Calculations were carried out with VASP at the SG4 level for 7 crystals of three elements. The transverse speed of sound and estimated Vickers hardness obtained are listed below.

```
crystal    structure  transverse speed of sound (km/s)  estimated Vickers hardness (GPa)
Ga2In5Sb7        R3m                               1.9                                 3
In2SbAs        P-4m2                               2.0                                 3
In2SbAs         Pmm2                               2.0                                 3
In2SbAs       Pmn2_1                               2.0                                 3
Ga3InSb4       P-43m                               2.1                                 4
Ga2In5As7        R3m                               2.2                                 4
Ga2In5N7         R3m                               2.9                                 9
```

The estimated Vickers hardness and the transverse speed of sound are found to rise together in most cases.